## Calculated minimum direct gap and effective hole mass of crystals of space group P3m1

Here the calculated minimum direct gap and effective hole mass are shown for 8 crystals of space group P3m1. The values come from GLLB-SC calculations carried out in GPAW. Before these calculations, the structures had been relaxed with a different method, PBE. Unlike the other columns, the mean atomic mass needs no calculation, since it is fixed by the formula alone.

```
crystal     minimum direct gap (eV)  hole mass (mₑ)  mean atomic mass (u)
Al7GaN8                         5.3             1.0                    23
ZnBeS2                          4.9             0.6                    35
ZrSiC2                          1.8             2.3                    36
Mg2Zn2SeS3                      3.1             0.5                    44
ScGaIn2N4                       1.7             0.6                    50
Zn7HgS8                         2.8             0.5                    57
ZnPbSeS                         2.2             0.8                    96
CdPbS2                          3.1             0.9                    96
```

There is no clear connection here between the mean atomic mass and the effective hole mass. Taken together, the 5 crystals in the table that contain sulfur have a mean effective hole mass of 0.7 mₑ. For the other crystals, the mean is 1.3 mₑ.